The table below lists elastic constant C44, elastic constant C11, density and Poisson's ratio for 7 crystals of space group P3m1, all calculated at the PBE level with VASP. Volumes from PBE are usually slightly larger than measured ones, which makes the densities slightly too low.

| crystal | C44 (GPa) | C11 (GPa) | density (g/cm³) | Poisson's ratio |
|---|---|---|---|---|
| CdHg2Te3 | 11.2 | 55.62 | 6.759 | 0.33 |
| AlInBi2 | 14.1 | 57.55 | 6.354 | 0.29 |
| Cd2HgTe2S | 12.0 | 60.36 | 5.997 | 0.34 |
| GaInSb2 | 18.6 | 70.55 | 5.343 | 0.27 |
| Al2Ga3InP6 | 39.5 | 142.18 | 3.590 | 0.25 |
| SiGe2 | 48.0 | 146.68 | 4.258 | 0.19 |
| InBPN | 48.0 | 232.97 | 5.016 | 0.25 |

As a rule, a higher density goes along with a lower elastic constant C11 in this table. Against this trend, InBPN has a higher density than Al2Ga3InP6 (5.016 g/cm³ and 3.590 g/cm³), but its elastic constant C11 of 232.97 GPa is higher than the 142.18 GPa of Al2Ga3InP6. Among these crystals, CdHg2Te3 has the highest density (6.759 g/cm³) and Al2Ga3InP6 the lowest (3.590 g/cm³).